## Crystals that contain mercury compared by maximum zone-centre phonon frequency without LO shift and volume per atom

Below are the maximum zone-centre phonon frequency without LO shift and volume per atom of 7 crystals that contain mercury. Each value comes from a PET-MAD-S 1.6+D3(BJ) calculation carried out in UPET 0.3.1.

| crystal | max. phonon at Γ, no LO shift (cm⁻¹) | volume per atom (Å³) |
|---|---|---|
| Cd4HgS5 (Imm2) | 291.79 | 25.139 |
| CdHg3O4 (Pm) | 586.81 | 15.166 |
| Hg3SeS2 (P3m1) | 278.11 | 26.846 |
| CdHgSeS (P3m1) | 256.33 | 27.045 |
| Hg3PbTe4 (P-43m) | 125.65 | 37.861 |
| Cd4Hg2TeS5 (P3m1) | 297.45 | 26.576 |
| ZnHgS2 (R3m) | 328.83 | 22.286 |

The highest maximum zone-centre phonon frequency without LO shift belongs to CdHg3O4 (586.81 cm⁻¹) and the lowest to Hg3PbTe4 (125.65 cm⁻¹). Crystals with a higher maximum zone-centre phonon frequency without LO shift tend to have a smaller volume per atom. One exception is Cd4Hg2TeS5, which has a higher maximum zone-centre phonon frequency without LO shift than Cd4HgS5 (297.45 cm⁻¹ against 291.79 cm⁻¹) but a larger volume per atom (26.576 Å³ against 25.139 Å³).